Calculated values of band gaps follow for 12 crystals of space group Pmn2_1. Method: LDA. Program: GPAW. Before these calculations, each structure was relaxed using rev-vdW-DF2. Unlike the other columns, mean atomic mass follows from the formula alone.

| crystal | mean atomic mass (u) | band gap (eV) |
|---|---|---|
| SrSiS2F2 | 36.30 | 2.22 |
| PbO | 111.60 | 1.62 |
| SiPbS2F2 | 56.23 | 1.50 |
| PbSnS2 | 97.51 | 0.89 |
| CdPbTe2 | 143.70 | 0.71 |
| SnPbTeSe | 133.12 | 0.51 |
| SnPbTe2 | 145.28 | 0.32 |
| Mo2TeS3 | 69.28 | 0.32 |
| CdSnTeSe | 109.42 | 0.20 |
| MoSO6 | 28.00 | 0.00 |
| WSnTe4 | 135.49 | 0.00 |
| WSnS4 | 71.80 | 0.00 |

The 6 crystals that contain tin have a mean band gap of 0.32 eV. The others average 1.06 eV. Knowing the band gap of a crystal in this table says little about its mean atomic mass.